### Work function and surface energy in films with (100) faces

Below are work function and surface energy for 14 films with (100) faces. The values come from PBEsol calculations run in VASP.

| crystal | crystal structure | film | work function (eV) | surface energy (J/m²) |
|---|---|---|---|---|
| RbMnSb(100) | P4/nmm | 4.6 Å | 2.09 | 0.36 |
| ZrHf5N6(100) | C2/m | 13.5 Å | 2.38 | 1.70 |
| NaGa4(100) | I4/mmm | 6.3 Å | 3.88 | 0.73 |
| ThMn2Ge2(100) | I4/mmm | 6.0 Å | 3.99 | 2.00 |
| In6Sn(100) | C2/m | 11.2 Å | 4.01 | 0.51 |
| Al2Cd(100) | Immm | 7.2 Å | 4.04 | 0.84 |
| TaVN2(100) | Imm2 | 8.5 Å | 4.33 | 3.45 |
| NiPdSn2(100) | Pmn2_1 | 5.8 Å | 4.33 | 1.28 |
| TiPdSi2(100) | Pmn2_1 | 9.8 Å | 4.37 | 1.31 |
| BiAs(100) | C2/m | 3.6 Å | 4.65 | 0.27 |
| ZnCu6(100) | C2/m | 5.1 Å | 4.71 | 1.86 |
| PdSeS(100) | Pca2_1 | 8.7 Å | 4.73 | 0.63 |
| AgAuPdSn(100) | Pmn2_1 | 9.4 Å | 4.75 | 0.90 |
| NiPd(100) | C2/m | 12.8 Å | 5.18 | 1.86 |

5.18 eV for NiPd(100) is the largest work function listed. The smallest is 2.09 eV, for RbMnSb(100). Here the work function varies without a clear connection to the surface energy. Split the table into the 5 crystals that contain palladium and the rest. The mean work function is 4.67 eV in the first group and 3.79 eV in the second.